Computed net spin moment per atom, degree of spin polarisation near the Fermi level, Fermi velocity and density of states near the Fermi level of crystals that contain oxygen

Using SIESTA with LDA, we computed the net spin moment per atom, degree of spin polarisation near the Fermi level, Fermi velocity and density of states near the Fermi level of 7 crystals that contain oxygen. The results are listed in the table. For the geometry, structures that had previously been relaxed with PBEsol were used.

```json
[
  {"crystal": "LiNiO2", "structure": "C2/m", "net moment per atom (μB)": 0.25, "degree of spin polarisation (%)": 94.5, "mean Fermi velocity (×10⁵ m/s)": 1.5, "DOS within 0.2 eV of the Fermi level (states/eV per atom)": 0.43},
  {"crystal": "HfCrNO", "structure": "R3m", "net moment per atom (μB)": 0.25, "degree of spin polarisation (%)": 94.2, "mean Fermi velocity (×10⁵ m/s)": 2.5, "DOS within 0.2 eV of the Fermi level (states/eV per atom)": 0.43},
  {"crystal": "FeO", "structure": "rock salt", "net moment per atom (μB)": 2.00, "degree of spin polarisation (%)": 91.3, "mean Fermi velocity (×10⁵ m/s)": 3.0, "DOS within 0.2 eV of the Fermi level (states/eV per atom)": 0.67},
  {"crystal": "CoO", "structure": "rock salt", "net moment per atom (μB)": 1.28, "degree of spin polarisation (%)": 67.6, "mean Fermi velocity (×10⁵ m/s)": 1.6, "DOS within 0.2 eV of the Fermi level (states/eV per atom)": 2.01},
  {"crystal": "MnO", "structure": "rock salt", "net moment per atom (μB)": 2.23, "degree of spin polarisation (%)": 25.5, "mean Fermi velocity (×10⁵ m/s)": 4.4, "DOS within 0.2 eV of the Fermi level (states/eV per atom)": 0.56},
  {"crystal": "HfFeNO", "structure": "R3m", "net moment per atom (μB)": 0.75, "degree of spin polarisation (%)": 100.0, "mean Fermi velocity (×10⁵ m/s)": 1.9, "DOS within 0.2 eV of the Fermi level (states/eV per atom)": 0.52},
  {"crystal": "ZnCoSO", "structure": "P3m1", "net moment per atom (μB)": 0.73, "degree of spin polarisation (%)": 86.4, "mean Fermi velocity (×10⁵ m/s)": 1.3, "DOS within 0.2 eV of the Fermi level (states/eV per atom)": 0.83}
]
```

When the crystals were compared, those with a higher density of states near the Fermi level mostly had a lower degree of spin polarisation near the Fermi level. The trend was broken by ZnCoSO and MnO: although the density of states near the Fermi level of ZnCoSO (0.83 states/eV per atom) was higher than that of MnO (0.56 states/eV per atom), its degree of spin polarisation near the Fermi level (86.4 %) was higher than that of MnO (25.5 %).